Crystals that contain caesium: elastic constant C12, band gap and elastic constant C13

We use the unnamed code with PBEsol to calculate the elastic constant C12, band gap and elastic constant C13 of 19 crystals that contain caesium. The table shows the results.

```
crystal             C12 (GPa)  band gap (eV)  C13 (GPa)
CsAgO (I4/mmm)          17.17            1.4      14.74
CsRe2P2 (I4/mmm)       137.25            0.0      31.73
Cs4GeSnCl12 (R-3m)       7.13            2.3       6.20
CsClO3 (R3m)            12.23            5.2      10.16
Cs2AuPCl6 (P4/mmm)      31.55            0.0      14.90
ThCs2F6 (P-62m)         35.95            6.4      21.29
CsAuO (I4/mmm)          19.21            1.2      14.20
Cs2AuPBr6 (P4/mmm)      24.61            0.0      15.01
Cs2PdC2 (P-3m1)         17.97            1.6      10.17
Cs4PdPt (R-3m)           8.45            0.8      10.11
Cs5RbI6 (P-3m1)          5.69            3.9       8.72
Cs4TiGeCl12 (R-3m)       7.43            2.3       6.55
Cs5RbBr6 (P-3m1)         7.29            4.3      10.66
Cs5RbCl6 (P-3m1)         8.75            4.9      12.36
Cs2TaNbO6 (P4/mmm)      96.17            1.3      96.05
CsCr2P2 (I4/mmm)        28.02            0.0      24.57
Cs2LiGaH6 (P-3m1)       15.02            1.5       1.36
Cs2PtI4 (P4/mmm)         2.47            1.5       6.20
CsLaS2 (R-3m)           23.94            2.4      24.91
```

The elastic constant C12 and the elastic constant C13 mostly rise together: a higher elastic constant C12 usually comes with a higher elastic constant C13. The trend breaks for Cs2LiGaH6 and Cs5RbBr6. Although the elastic constant C12 of Cs2LiGaH6 is higher (15.02 GPa, compared with 7.29 GPa for Cs5RbBr6), the elastic constant C13 of Cs2LiGaH6 is lower (1.36 GPa, compared with 10.66 GPa).